For 11 crystals that contain tungsten, the density and volume per atom were calculated with PBEsol using VASP 6.6.1, and the results are collected in the table below. The mean atomic mass needs no calculation, since it follows from the formula alone.

```
crystal   structure  mean atomic mass (u)  density (g/cm³)  volume per atom (Å³)
Ti2W5          Fmmm                 145.0            15.36                 15.68
WSe3            P-1                 105.2             7.75                 22.55
Cr2WB3         Amm2                  53.4             9.93                  8.93
LaWN3           R3c                  73.0             9.57                 12.65
VW3MoC4N         Cm                  76.0            12.68                  9.96
Ta3W4          I4mm                 182.6            18.03                 16.81
Ru2W3Mo        Amm2                 141.6            15.69                 14.98
TaW2Mo3          Pm                 139.4            14.65                 15.81
W3PN2         P-62c                 101.8            14.52                 11.64
TaW2CN2       P-6m2                  98.1            15.76                 10.33
HfWO5          Amm2                  63.2             7.48                 14.03
```

Crystals with a larger volume per atom tend to have a higher mean atomic mass as well, although the trend is not perfect. The trend does not hold everywhere. Compare WSe3 and Ti2W5, with a volume per atom of 22.55 Å³ and 15.68 Å³ respectively. Although WSe3 has the larger volume per atom, its mean atomic mass of 105.2 u is lower than the 145.0 u found for Ti2W5. Comparing HfWO5 with TaW2CN2 gives another counter-example: the volume per atom of HfWO5 is 14.03 Å³ and that of TaW2CN2 is 10.33 Å³, so HfWO5 has the larger volume per atom, but its mean atomic mass is lower, at 63.2 u against 98.1 u. The largest volume per atom here is that of WSe3, 22.55 Å³, and the smallest is found for Cr2WB3, 8.93 Å³.